**Table: lattice parameter a, maximum atomic spin moment and density of states near the Fermi level for crystals with the Heusler structure**

In this table you will find 15 crystals with the Heusler structure. I computed their lattice parameter a, maximum atomic spin moment and density of states near the Fermi level with PBE, running Quantum ESPRESSO.

```
crystal,a (Å),max. spin moment of an atom (μB),DOS within 0.2 eV of the Fermi level (states/eV per atom)
MnCo2Si,5.630,3.0,0.31
MnPd2Sb,6.474,4.0,0.41
MnNi2Sb,6.066,3.6,0.58
MnNi2Sn,6.058,3.6,0.64
MnCd2Rh,6.495,3.8,0.65
MnNi2Ge,5.806,3.4,0.66
MnInNi2,6.054,3.5,0.69
FeNi2Si,5.659,2.8,0.73
Mn2AlW,5.893,0.6,0.74
VFe2Si,5.619,0.5,0.89
Cr2GaCo,5.910,2.3,1.13
Co2PtGe,5.928,1.4,1.14
Co2NiGe,5.675,1.2,1.16
FePt2Ir,6.201,3.1,1.22
GaNi2Ru,5.859,0.7,1.43
```

As a rough rule, the larger the maximum atomic spin moment, the lower the density of states near the Fermi level, with some exceptions. Not every pair fits. For FePt2Ir and Mn2AlW the maximum atomic spin moment is 3.1 μB and 0.6 μB, the density of states near the Fermi level 1.22 states/eV per atom and 0.74 states/eV per atom, so FePt2Ir has the higher density of states near the Fermi level in spite of its larger maximum atomic spin moment. Among the 8 crystals that contain manganese, the density of states near the Fermi level averages 0.58 states/eV per atom. Among the others it averages 1.10 states/eV per atom.